Calculated elastic constant C33, elastic constant C11, density and longitudinal speed of sound of crystals that contain barium

Here we list 9 crystals that contain barium together with their elastic constant C33, elastic constant C11, density and longitudinal speed of sound. The values are results of SevenNet-l3i5 calculations that we run in SevenNet 0.13.0.

| crystal | structure | C33 (GPa) | C11 (GPa) | density (g/cm³) | longitudinal speed of sound (km/s) |
|---|---|---|---|---|---|
| BaCaSn2O6 | P4/mmm | 272.6 | 269.6 | 6.03 | 6.5 |
| Ba2NbFeO6 | P4/mmm | 193.4 | 269.8 | 6.16 | 6.4 |
| BaSr2Hf3O9 | P-3m1 | 270.0 | 284.5 | 7.62 | 6.2 |
| Ba3Ti2TaO9 | P4/mmm | 183.1 | 278.7 | 6.78 | 6.1 |
| BaSrTa2O6 | P4/mmm | 345.5 | 344.0 | 8.23 | 5.8 |
| BaTaAsO2 | P4/mmm | 247.4 | 268.9 | 7.87 | 5.3 |
| BaCaW2S6 | P4/mmm | 124.7 | 160.0 | 5.53 | 4.8 |
| BaSr5GaBiO2 | P4/mmm | 50.3 | 49.2 | 5.06 | 3.1 |
| BaMg2Bi2 | P-3m1 | 44.6 | 44.6 | 5.71 | 2.8 |

The table shows a tendency for elastic constant C11 and density to rise together. The tendency does not hold for Ba2NbFeO6 and BaTaAsO2. With 269.8 GPa against 268.9 GPa, Ba2NbFeO6 has the higher elastic constant C11, yet its density (6.16 g/cm³) is lower than that of BaTaAsO2 (7.87 g/cm³). At the top of the range for density stands BaSrTa2O6 with 8.23 g/cm³. At the bottom stands BaSr5GaBiO2 with 5.06 g/cm³.